A table of volume per atom and formation energy for crystals of space group I4/mcm

For 13 crystals of space group I4/mcm we calculated the volume per atom and formation energy with SevenNet-l3i5, using SevenNet, and the results are collected in the table below.

| crystal | volume per atom (Å³) | formation energy (eV/atom) |
|---|---|---|
| CuBi2 | 24.486 | 0.1528 |
| Th2In | 30.777 | -0.1893 |
| MgRuSn4 | 22.250 | -0.2027 |
| Sc2Co | 18.688 | -0.2886 |
| W2B | 12.494 | -0.2998 |
| Zr2Ni | 18.533 | -0.3322 |
| Al5Ru | 16.787 | -0.4089 |
| Fe5SiB2 | 9.791 | -0.4296 |
| KO3 | 17.590 | -0.6471 |
| Nb5SiB2 | 14.412 | -0.6663 |
| CaOsO3 | 11.913 | -1.6880 |
| Ba3GeO5 | 18.062 | -2.4792 |
| LaLuO3 | 14.625 | -3.4587 |

At one end of the range sits Th2In, whose volume per atom is 30.777 Å³, and at the other end sits Fe5SiB2, with 9.791 Å³. There is a general tendency for the volume per atom to be larger where the formation energy is higher.

A counterexample is W2B, whose formation energy (-0.2998 eV/atom) is higher than that of Ba3GeO5 (-2.4792 eV/atom) but whose volume per atom (12.494 Å³) is smaller than the value for Ba3GeO5 (18.062 Å³). Taken as a group, the 3 crystals that contain boron average 12.232 Å³ in volume per atom, against 19.371 Å³ for all other entries.